## Substitution energy and distance to the site's neighbours in chlorine-doped crystals, calculated values

Below are 12 chlorine-doped crystals. For each, the table gives substitution energy and distance to the site's neighbours as calculated with MACE-MPA-0 in MACE 0.3.16.

\begin{tabular}{lrrrr}
\hline
crystal & crystal structure & defect & substitution energy (eV) & mean distance to neighbours (Å) \\
\hline
PbO2 & rutile & Cl-doped, cell of 24 atoms & 0.56 & 2.6363 \\
TiPtTe2Se2 & – & Cl-doped, sheet, cell of 24 atoms & -1.29 & 2.6130 \\
TaSeS & – & Cl-doped, sheet, cell of 36 atoms & -0.36 & 2.5896 \\
InP & rock salt & Cl-doped, cell of 32 atoms & -2.01 & 2.9435 \\
MgZn3O4 & P3m1 & Cl-doped, cell of 32 atoms & 2.13 & 2.3800 \\
LaHf2AgO6 & Pmn2\_1 & Cl-doped, cell of 40 atoms & 2.78 & 2.5336 \\
Sb4Te3S3 & – & Cl-doped, sheet, cell of 20 atoms & -0.84 & 3.1345 \\
Cd2HgS3 & Imm2 & Cl-doped, cell of 30 atoms & -0.58 & 2.8544 \\
OsS2 & Pa-3 & Cl-doped, cell of 48 atoms & 0.97 & 2.4404 \\
Ba2ZrSnO6 & Fm-3m & Cl-doped, cell of 40 atoms & 3.08 & 2.4072 \\
Cu2ZnSnSe4 & I-4 & Cl-doped, cell of 40 atoms & -0.13 & 2.6479 \\
In2Cu2SeS3 & C2 & Cl-doped, cell of 32 atoms & 0.15 & 2.8383 \\
\hline
\end{tabular}

The distance to the site's neighbours of Cl-doped Sb4Te3S3 is 3.1345 Å, the largest here. The distance to the site's neighbours of Cl-doped MgZn3O4 is 2.3800 Å, the smallest here. A higher substitution energy mostly goes with a smaller distance to the site's neighbours in this table.

Compare Cl-doped In2Cu2SeS3 with Cl-doped TiPtTe2Se2. Cl-doped In2Cu2SeS3 has the higher substitution energy (0.15 eV against -1.29 eV), but its distance to the site's neighbours is larger (2.8383 Å against 2.6130 Å). Crystals that contain oxygen number 4. On average their distance to the site's neighbours is 2.4893 Å. For the remaining crystals it is 2.7577 Å. Neutral defects only. Atoms added or removed come from or go to the pure elements.